### Volume per atom, density and elastic constant C33 of crystals that contain rubidium

Here are the calculated volume per atom, density and elastic constant C33 of 13 crystals that contain rubidium. Method: PBE, run in VASP.

```
crystal	structure	volume per atom (Å³)	density (g/cm³)	C33 (GPa)
CsRbH2	R-3m	30.425	3.007	20
CsRbClF	P4mm	35.651	3.177	16
RbNaTa2O6	P4/mmm	13.031	7.217	414
CsRbBr2	R-3m	46.816	3.353	16
CsRbICl	P4mm	50.575	3.125	10
Rb2PtBr3Cl3	R3m	32.229	4.077	19
RbLaCl4	R-3m	32.555	3.113	27
Rb3K3Ag2O2	P-4m2	33.978	3.037	32
CsRbPtBr3Cl3	R3m	33.826	4.143	17
Cs2Rb2PI	R-3m	56.336	2.921	9
CsRb3H2Br2	I4/mmm	39.690	2.882	25
Rb2PtC2	P-3m1	27.189	4.764	298
Rb2Mg2BiSb	P4mm	35.884	4.244	25
```

In most cases, the crystal with the higher elastic constant C33 has the smaller volume per atom. Not all crystals follow this. Rb3K3Ag2O2 has a higher elastic constant C33 than CsRbH2, 32 GPa against 20 GPa. Its volume per atom, 33.978 Å³, is still larger than the 30.425 Å³ of CsRbH2. Across the table, the elastic constant C33 ranges from 9 GPa for Cs2Rb2PI to 414 GPa for RbNaTa2O6. The mean elastic constant C33 is 16 GPa for the 7 crystals that contain caesium and 136 GPa for the rest.